## Defect formation energy, outward shift of the neighbours and maximum shift of a host atom of point defects in crystals that contain tellurium

The following table gives defect formation energy, outward shift of the neighbours and maximum shift of a host atom for 8 point defects in crystals that contain tellurium, as calculated by MACE at the MACE-MPA-0+D3(BJ) level.

```
crystal      crystal structure                                                                                     defect  defect formation energy (eV)  mean outward shift of neighbours (Å)  max. shift of a host atom (Å)
Ga4TeSeS2                 P3m1                                                               Se vacancy, cell of 31 atoms                          2.85                                 -0.26                            0.3
BiSb3Te6                   R3m                                                 Sb vacancy (site 1 of 3), cell of 29 atoms                          1.13                                 -0.08                            0.2
Sb4Te5Se                    Pm                                                 Sb vacancy (site 3 of 4), cell of 29 atoms                          0.99                                 -0.06                            0.2
ZrHf3Te3Se5                 Pm                                          Zr-on-Hf antisite (site 3 of 3), cell of 24 atoms                         -0.08                                  0.02                            0.0
Sb2TeSe2                   R3m  Sb-on-Se antisite (6-fold site), +3% biaxial strain in the (0001) plane, cell of 35 atoms                          1.02                                  0.05                            0.1
Al2TeSe                      –                                                 Te-on-Se antisite, sheet, cell of 36 atoms                          0.57                                  0.07                            0.1
WTeS                     P-6m2                                           Te-on-W antisite (next to 6 S), cell of 24 atoms                          3.61                                  0.15                            0.2
ZrHfTeO3                     –                                                        Hf vacancy, sheet, cell of 23 atoms                          7.25                                  0.30                            0.5
```

The largest value of maximum shift of a host atom belongs to the Hf vacancy in ZrHfTeO3 (0.5 Å), the smallest to the Zr-on-Hf antisite in ZrHf3Te3Se5 (0.0 Å). A higher defect formation energy mostly goes with a larger maximum shift of a host atom. The Sb-on-Se antisite in Sb2TeSe2 departs from the tendency relative to the Sb vacancy in Sb4Te5Se: defect formation energy 1.02 eV against 0.99 eV, maximum shift of a host atom 0.1 Å against 0.2 Å. Its maximum shift of a host atom is thus smaller although its defect formation energy is higher.

Defect energies are for neutral defects, with atoms exchanged with the pure elements.